Calculated here with LDA in GPAW 26.7.0: density of states near the Fermi level, mean nearest-neighbour distance and Fermi velocity of 9 crystals that contain tin, one row per crystal.

| crystal | structure | DOS within 0.2 eV of the Fermi level (states/eV per atom) | mean nearest-neighbour distance (Å) | mean Fermi velocity (×10⁵ m/s) |
|---|---|---|---|---|
| GeSn | P-3m1 | 0.227 | 2.58 | 4.60 |
| GeSnPb2 | P-4m2 | 0.186 | 2.76 | 6.69 |
| Ge2Sn | antifluorite | 0.616 | 2.86 | 9.66 |
| AuSn2 | fluorite | 0.525 | 2.86 | 9.66 |
| GeSn2 | fluorite | 0.400 | 2.94 | 9.72 |
| SnTe2 | CdI2 type | 0.520 | 3.01 | 9.80 |
| LiMgPdSn | F-43m | 0.260 | 2.75 | 9.88 |
| MgAgSn | half-Heusler | 0.341 | 2.75 | 10.17 |
| AgAuSn2 | P-3m1 | 0.347 | 2.77 | 10.87 |

On the whole, mean nearest-neighbour distance and density of states near the Fermi level rise together. Where the mean nearest-neighbour distance is larger, the density of states near the Fermi level is mostly higher too. An exception is SnTe2 against Ge2Sn. Its mean nearest-neighbour distance is larger (3.01 Å against 2.86 Å), yet its density of states near the Fermi level is lower (0.520 states/eV per atom against 0.616 states/eV per atom). Ge2Sn has the highest density of states near the Fermi level of the set, 0.616 states/eV per atom, while the lowest density of states near the Fermi level is that of GeSnPb2, 0.186 states/eV per atom.